Calculated Grüneisen parameter, bulk modulus, density and volume per atom for crystals of space group Pm-3m

The table below lists Grüneisen parameter, bulk modulus, density and volume per atom for 13 crystals of space group Pm-3m, calculated with PBEsol in VASP.

| crystal | Grüneisen parameter at 300 K | bulk modulus (GPa) | density (g/cm³) | volume per atom (Å³) |
|---|---|---|---|---|
| HfNb3C4 | 1.818 | 306 | 9.3 | 11.3 |
| Zr3InN4 | 1.833 | 227 | 7.6 | 12.1 |
| Zr4PN3 | 2.526 | 216 | 6.8 | 13.4 |
| La3YAs4 | 1.520 | 73 | 6.1 | 27.4 |
| CaCd3F8 | 1.964 | 104 | 5.6 | 13.2 |
| Sc3InN4 | 1.872 | 204 | 5.5 | 11.6 |
| Ca3PbTe4 | 1.670 | 41 | 5.4 | 32.1 |
| ScTi3N4 | 1.851 | 275 | 5.2 | 9.7 |
| Sr3CaTe4 | 1.499 | 37 | 4.8 | 35.0 |
| Y4P3S | 1.506 | 96 | 4.6 | 21.6 |
| Ca3PbS4 | 1.538 | 61 | 4.0 | 23.4 |
| RbK3Br4 | 1.620 | 15 | 3.0 | 36.6 |
| K4HF3 | 1.574 | 28 | 2.3 | 19.2 |

Of all entries, Zr4PN3 shows the largest Grüneisen parameter and Sr3CaTe4 the smallest: 2.526 against 1.499. The table shows a tendency for Grüneisen parameter to be smaller where volume per atom is larger. Zr4PN3 and HfNb3C4 do not fit this pattern. Volume per atom is larger for Zr4PN3 (13.4 Å³ against 11.3 Å³), while its Grüneisen parameter is larger (2.526 against 1.818). Mean Grüneisen parameter is 2.021 for the 4 crystals that contain nitrogen and 1.634 for the rest.